Computed band gap, lattice parameter a and formation energy of crystals of space group I-42d

The values of band gap, lattice parameter a and formation energy shown here for 14 crystals of space group I-42d come from SCAN+rVV10 calculations carried out in VASP 6.6.1.

| crystal | band gap (eV) | a (Å) | formation energy (eV/atom) |
|---|---|---|---|
| SiSnP2 | 0.000 | 6.542 | 0.066 |
| CdPbAs2 | 0.000 | 6.172 | 0.010 |
| SiPbP2 | 0.000 | 6.662 | -0.023 |
| SiTe2 | 1.214 | 6.373 | -0.026 |
| CdSnAs2 | 0.000 | 6.113 | -0.119 |
| CdSiAs2 | 1.052 | 5.888 | -0.149 |
| Hg2TeSe | 0.000 | 6.301 | -0.157 |
| CdSiP2 | 1.568 | 5.660 | -0.264 |
| Cd2TeSe | 0.909 | 6.282 | -0.547 |
| Be2TeSe | 2.497 | 5.392 | -0.660 |
| SiS2 | 3.349 | 5.468 | -0.810 |
| Mg2TeSe | 2.958 | 6.180 | -1.188 |
| Al2CO | 2.251 | 4.398 | -1.489 |
| SiO2 | 6.467 | 4.906 | -3.096 |

A higher formation energy tends to go with a smaller band gap, although not in every case. One exception is SiTe2 against Hg2TeSe: SiTe2 has the higher formation energy (-0.026 eV/atom against -0.157 eV/atom), yet its band gap is larger, at 1.214 eV compared with 0.000 eV. Another counter-example: although SiS2 has a higher formation energy than Al2CO (-0.810 eV/atom and -1.489 eV/atom respectively), its band gap is larger, at 3.349 eV compared with 2.251 eV.